Screening of crystals of space group R-3m by mean nearest-neighbour distance, maximum zone-centre phonon frequency without LO shift and minimum optical phonon frequency

The table below lists the mean nearest-neighbour distance, maximum zone-centre phonon frequency without LO shift and minimum optical phonon frequency of 13 crystals of space group R-3m, all calculated with PBEsol in SIESTA 5.4.2.

```
crystal  mean nearest-neighbour distance (Å)  max. phonon at Γ, no LO shift (cm⁻¹)  min. optical phonon at Γ (cm⁻¹)
NaYS2                                  2.768                                   276                              142
Ca2PCl                                 2.853                                   273                               98
Y3Sc2N5                                2.340                                   588                               97
NaBiSe2                                2.975                                   173                               84
BaSrF4                                 2.528                                   311                               81
InAgO2                                 2.105                                   598                               79
RbYS2                                  2.882                                   270                               78
AgBiSe2                                2.845                                   161                               76
Ba2PBr                                 3.230                                   219                               71
ZnSnTe2                                2.956                                   145                               60
InCu3O2                                1.945                                   596                               58
TlSbS2                                 2.867                                   242                               55
ZnAu3                                  2.742                                   218                               46
```

As a rule, though not without exceptions, a crystal with a larger mean nearest-neighbour distance in this table has a lower maximum zone-centre phonon frequency without LO shift. Not every crystal fits, though. Ca2PCl has a mean nearest-neighbour distance of 2.853 Å against 2.742 Å for ZnAu3, but its maximum zone-centre phonon frequency without LO shift, at 273 cm⁻¹, is higher than the 218 cm⁻¹ of ZnAu3.